**Values of shear modulus, density, Poisson's ratio and bulk modulus for crystals that contain antimony**

Here you'll find 7 crystals that contain antimony. For each, the shear modulus, density, Poisson's ratio and bulk modulus were calculated with SevenNet-0+D3(BJ) in SevenNet.

| crystal | shear modulus (GPa) | density (g/cm³) | Poisson's ratio | bulk modulus (GPa) |
|---|---|---|---|---|
| BiSbBr6 (C2) | 5 | 4.983 | 0.3011 | 10 |
| BiSbTe2S (R3m) | 11 | 6.894 | 0.3869 | 47 |
| KNa4LiSb2 (R-3m) | 9 | 2.771 | 0.3151 | 20 |
| SbI3F8 (P-1) | 3 | 4.193 | 0.3362 | 8 |
| Sb2SeSI2 (Pmc2_1) | 8 | 5.593 | 0.3261 | 20 |
| LuSbO4 (P2_12_12) | 62 | 8.010 | 0.3288 | 159 |
| In2BiSb (P-4m2) | 10 | 6.335 | 0.3768 | 39 |

- LuSbO4 comes out on top for density with 8.010 g/cm³, while KNa4LiSb2 sits at the bottom with 2.771 g/cm³.
- Crystals with a higher density tend to have a higher bulk modulus as well.
- Compare BiSbBr6 with KNa4LiSb2. Although the density of BiSbBr6 is higher (4.983 g/cm³ against 2.771 g/cm³), its bulk modulus is lower, at 10 GPa against 20 GPa.